A table of silicon vacancies in crystals that contain silicon with their outward shift of the neighbours and maximum shift of a host atom

For 13 silicon vacancies in crystals that contain silicon, the outward shift of the neighbours and maximum shift of a host atom were calculated with r2SCAN, using VASP, and are collected in the table that follows.

\begin{tabular}{lrrrr}
\hline
crystal & crystal structure & defect & mean outward shift of neighbours (Å) & max. shift of a host atom (Å) \\
\hline
Si3Sn & P3m1 & Si vacancy (next to 4 Si), cell of 35 atoms & -0.60 & 2.262 \\
Si9Sn & Cm & Si vacancy (site 3 of 9), cell of 29 atoms & -0.58 & 2.177 \\
Si11Sn & Cm & Si vacancy (site 10 of 11), cell of 23 atoms & -0.41 & 1.713 \\
Si7Sn & P-43m & Si vacancy (next to 4 Si), cell of 31 atoms & -0.25 & 0.516 \\
Si5Ge6Sn & Pm & Si vacancy (site 2 of 5), cell of 23 atoms & -0.12 & 0.455 \\
Si5Ge7 & P3m1 & Si vacancy (site 4 of 5), cell of 47 atoms & -0.16 & 0.335 \\
Al2SiO5 & Pnma & Si vacancy, cell of 31 atoms & 0.14 & 0.333 \\
SiB3 & Imma & Si vacancy (site 2 of 2), cell of 31 atoms & 0.23 & 0.277 \\
VSiC2 & P3m1 & Si vacancy (site 1 of 2), cell of 31 atoms & 0.24 & 0.243 \\
SiGe & P-6m2 & Si vacancy, cell of 35 atoms & -0.17 & 0.232 \\
SiGeO4 & Pnc2 & Si vacancy, cell of 23 atoms & 0.11 & 0.201 \\
MoSi2 & P6\_222 & Si vacancy, cell of 26 atoms & -0.04 & 0.171 \\
Si11Ge & Cm & Si vacancy (site 1 of 11), cell of 35 atoms & -0.08 & 0.111 \\
\hline
\end{tabular}

Of the crystals in the table, the Si vacancy in Si3Sn has the largest maximum shift of a host atom, at 2.262 Å, and the Si vacancy in Si11Ge the smallest, at 0.111 Å. On the whole, crystals with a larger maximum shift of a host atom have a smaller outward shift of the neighbours. One exception is the Si vacancy in SiB3. Its maximum shift of a host atom of 0.277 Å exceeds the 0.111 Å of the Si vacancy in Si11Ge, while its outward shift of the neighbours, at 0.23 Å, is larger than that of the Si vacancy in Si11Ge, at -0.08 Å. For the 5 crystals that contain tin, the mean maximum shift of a host atom amounts to 1.425 Å, compared with 0.238 Å for the remainder of the table.